Calculated maximum shift of a host atom and outward shift of the neighbours for point defects in crystals that contain molybdenum

Below are the maximum shift of a host atom and outward shift of the neighbours for 16 point defects in crystals that contain molybdenum. All values were calculated with PET-MAD-S 1.6 using UPET.

| crystal | crystal structure | defect | max. shift of a host atom (Å) | mean outward shift of neighbours (Å) |
|---|---|---|---|---|
| WMoC | P2_12_12 | W vacancy, cell of 23 atoms | 0.13 | -0.06 |
| Zr3MoC4 | R-3m | C vacancy (next to 6 Zr), cell of 31 atoms | 0.19 | 0.09 |
| Ta2Mo2CN3 | P3m1 | N vacancy (site 1 of 3), cell of 31 atoms | 0.12 | 0.01 |
| TiAl6Mo | C2/m | Mo-on-Al antisite (next to 8 Al, 2 Mo and 2 Ti), cell of 24 atoms | 0.15 | 0.00 |
| MoN | P6_3/mmc | Mo vacancy (site 2 of 2), cell of 31 atoms | 0.08 | 0.02 |
| OsMo3 | Pm-3n | Mo vacancy, cell of 31 atoms | 0.17 | -0.05 |
| Al4Ir2Ru2Mo | P3m1 | Ru-on-Ir antisite (next to 7 Al and 1 Ru), cell of 36 atoms | 0.02 | -0.02 |
| TiMoN | P31m | N vacancy (site 2 of 2), cell of 26 atoms | 0.07 | 0.01 |
| Zr4MoC5 | R-3m | C vacancy (site 3 of 3), cell of 29 atoms | 0.33 | 0.20 |
| W3MoSi7Ge | I4mm | Ge-on-W antisite (next to 2 Ge and 8 Si), cell of 24 atoms | 0.08 | 0.06 |
| HfTiMo2N2 | Pm | Mo-on-Hf antisite, cell of 24 atoms | 0.06 | -0.04 |
| TiMo7N8 | P3m1 | N vacancy (site 2 of 4), cell of 31 atoms | 0.12 | -0.04 |
| TaMo7N8 | P3m1 | N vacancy (site 4 of 4), cell of 31 atoms | 0.09 | -0.04 |
| NbAl10Mo | P312 | Nb-on-Al antisite (site 1 of 5), cell of 36 atoms | 0.10 | 0.01 |
| MoP | WC type | P-on-Mo antisite, cell of 36 atoms | 0.06 | 0.00 |
| MoB4 | Immm | Mo vacancy, cell of 24 atoms | 0.15 | -0.07 |

In this table, no clear link between the maximum shift of a host atom and the outward shift of the neighbours can be seen. Looking at the maximum shift of a host atom column, the largest value belongs to the C vacancy in Zr4MoC5 (0.33 Å) and the smallest to the Ru-on-Ir antisite in Al4Ir2Ru2Mo (0.02 Å). For the 4 crystals that contain carbon, the maximum shift of a host atom averages 0.19 Å. The other crystals average 0.10 Å.